**Minimum direct gap and effective electron mass for a set of crystals that contain aluminium**

GPAW was used to compute the minimum direct gap and effective electron mass of 7 crystals that contain aluminium with PBEsol. The table collects the results. These calculations start from structures that were already relaxed with PBE. No calculation went into the mean atomic mass. The formula determines it.

```json
[
  {"crystal": "La2ScAlO6 (P4/mmm)", "minimum direct gap (eV)": 2.9, "mean atomic mass (u)": 45, "electron mass (mₑ)": 0.58},
  {"crystal": "Al2O3 (R-3c)", "minimum direct gap (eV)": 5.7, "mean atomic mass (u)": 20, "electron mass (mₑ)": 0.37},
  {"crystal": "AlGaBP3 (C222_1)", "minimum direct gap (eV)": 1.3, "mean atomic mass (u)": 33, "electron mass (mₑ)": 0.34},
  {"crystal": "ZnAl2O4 (spinel)", "minimum direct gap (eV)": 3.7, "mean atomic mass (u)": 26, "electron mass (mₑ)": 0.33},
  {"crystal": "Al3As2P (P3m1)", "minimum direct gap (eV)": 1.9, "mean atomic mass (u)": 44, "electron mass (mₑ)": 0.32},
  {"crystal": "AlInO3 (R3c)", "minimum direct gap (eV)": 2.2, "mean atomic mass (u)": 38, "electron mass (mₑ)": 0.27},
  {"crystal": "AlGa2InS6 (Cm)", "minimum direct gap (eV)": 1.1, "mean atomic mass (u)": 47, "electron mass (mₑ)": 0.16}
]
```

The minimum direct gap ranges from 1.1 eV for AlGa2InS6 up to 5.7 eV for Al2O3. Sort the crystals by mean atomic mass, and the minimum direct gap mostly falls as you go. La2ScAlO6 and AlGaBP3 go against the trend. The mean atomic mass is 45 u for La2ScAlO6 and 33 u for AlGaBP3. But the minimum direct gap is 2.9 eV for La2ScAlO6 and 1.3 eV for AlGaBP3, so it is larger for La2ScAlO6. Group the crystals by whether they contain oxygen. The 4 that do have a mean minimum direct gap of 3.6 eV. The others have 1.4 eV.